Survey of Fermi velocity and minimum optical phonon frequency across crystals of two elements

We consider 10 crystals of two elements. Their Fermi velocity and minimum optical phonon frequency were computed in the unnamed code at the r2SCAN level and are listed below.

| crystal | structure | mean Fermi velocity (×10⁵ m/s) | min. optical phonon at Γ (cm⁻¹) |
|---|---|---|---|
| MgGa3 | Cu3Au type | 13.538 | 95.52 |
| Zn2Si | antifluorite | 10.164 | 135.65 |
| Al3Pt | Cu3Au type | 6.828 | 112.92 |
| PaIr3 | Cu3Au type | 6.599 | 127.26 |
| Al2Co | antifluorite | 5.855 | 278.72 |
| TiMo3 | Immm | 5.070 | 185.42 |
| TaN | NiAs type | 4.992 | 121.12 |
| LaAu | Cmcm | 4.708 | 60.21 |
| NiRu3 | P-6m2 | 4.390 | 128.88 |
| VPt | Pmma | 3.274 | 77.97 |

For these crystals, the minimum optical phonon frequency and the Fermi velocity appear to be unrelated. The Fermi velocity spans a range from 3.274 ×10⁵ m/s for VPt to 13.538 ×10⁵ m/s for MgGa3.